**Table of density of states near the Fermi level, mean nearest-neighbour distance, density and formation energy: crystals that contain niobium**

For this table we calculated the density of states near the Fermi level, mean nearest-neighbour distance, density and formation energy of 8 crystals that contain niobium, using PBEsol as implemented in VASP.

```
crystal,structure,DOS within 0.2 eV of the Fermi level (states/eV per atom),mean nearest-neighbour distance (Å),density (g/cm³),formation energy (eV/atom)
BaNbAl2O6,R32,0.52,1.979,5.8,-2.6115
TaNb2VN4,P4/mmm,0.56,2.105,9.7,-1.1522
Ti2TaNb2N5,C2/m,0.42,2.126,8.8,-1.5082
Nb3C2,P6_3/mmc,0.67,2.160,7.7,-0.4248
Ta2NbP3,P-6,0.40,2.420,8.6,-0.4201
NbMo,Cmme,0.63,2.710,9.6,-0.0630
NbW7,P2/m,0.42,2.729,18.0,-0.0371
Nb8Cr,I4/mmm,1.36,2.746,8.7,0.0359
```

The mean nearest-neighbour distance spans from 1.979 Å for BaNbAl2O6 up to 2.746 Å for Nb8Cr. As a rule of thumb for this set, the higher the formation energy, the larger the mean nearest-neighbour distance, with some exceptions. The trend does not hold for TaNb2VN4 and Ti2TaNb2N5. TaNb2VN4 has a higher formation energy than Ti2TaNb2N5 (-1.1522 eV/atom and -1.5082 eV/atom). Its mean nearest-neighbour distance of 2.105 Å is still smaller than the 2.126 Å of Ti2TaNb2N5.